The density, band gap and mean nearest-neighbour distance of 8 crystals of space group I-42m were calculated with PBE in Quantum ESPRESSO 7.5 and are tabulated below. Mean atomic masses derive from the formulas, not from the calculations.

| crystal | density (g/cm³) | band gap (eV) | mean atomic mass (u) | mean nearest-neighbour distance (Å) |
|---|---|---|---|---|
| Cu2HgSiTe4 | 6.21 | 0.00 | 108.3 | 2.625 |
| ZnCu2SiTe4 | 5.53 | 0.15 | 91.4 | 2.597 |
| BaCaZr2O6 | 5.32 | 3.69 | 45.6 | 2.216 |
| La2CrO6 | 4.89 | 2.36 | 47.3 | 2.001 |
| Cu2ZnSnS4 | 4.46 | 0.00 | 54.9 | 2.343 |
| Si7Pb | 3.73 | 0.00 | 50.5 | 2.404 |
| Si7Sn | 2.97 | 0.46 | 39.4 | 2.396 |
| Si7Ge | 2.69 | 0.51 | 33.7 | 2.373 |

- The mean nearest-neighbour distance ranges from 2.001 Å for La2CrO6 to 2.625 Å for Cu2HgSiTe4.
- Crystals with a larger band gap generally have a smaller mean nearest-neighbour distance.
- The tendency does not hold for ZnCu2SiTe4 and Cu2ZnSnS4: the band gap of ZnCu2SiTe4 is larger (0.15 eV against 0.00 eV), while its mean nearest-neighbour distance is larger (2.597 Å against 2.343 Å).
- The mean nearest-neighbour distance increases steadily down the group: Si7Ge 2.373 Å, Si7Sn 2.396 Å, Si7Pb 2.404 Å.

Densities from PBE are usually slightly too low, because the volumes it gives are slightly larger than measured.